Below are 10 sheets that contain tellurium. For each, the work function, mean nearest-neighbour distance and layer spacing were calculated. The calculations used LDA in CP2K 2026.2.

| crystal | form | work function (eV) | mean nearest-neighbour distance (Å) | layer spacing (Å) |
|---|---|---|---|---|
| LaTe3 | 2 layers | 5.361 | 3.1619 | 13.04 |
| LaYTe6 | 2 layers | 5.229 | 3.1168 | 12.86 |
| Sc2Te2Se | 2 layers | 5.394 | 2.7845 | 9.66 |
| ZrTiTe4 | 3 layers | 5.150 | 2.7708 | 6.53 |
| TiTe2 | parallel, Te over a deeper Te | 5.119 | 2.7280 | 6.50 |
| VTe2 | turned 180°, Te over Te | 5.287 | 2.6709 | 7.43 |
| CrTe2 | 2 layers | 5.260 | 2.6497 | 6.01 |
| TiTeSe | parallel, Se over Ti | 5.061 | 2.5817 | 6.52 |
| Ni2SbTe2 | 2 layers | 4.777 | 2.5483 | 7.77 |
| Ti2Te2C | 3 layers | 4.627 | 2.3460 | 6.45 |

The layer spacing ranges from 6.01 Å for CrTe2 to 13.04 Å for LaTe3. The layer spacing tends to follow the mean nearest-neighbour distance. It is mostly larger where the mean nearest-neighbour distance is larger. TiTe2 is an exception. Its mean nearest-neighbour distance is larger than that of Ni2SbTe2, 2.7280 Å against 2.5483 Å. Yet its layer spacing is smaller, 6.50 Å against 7.77 Å.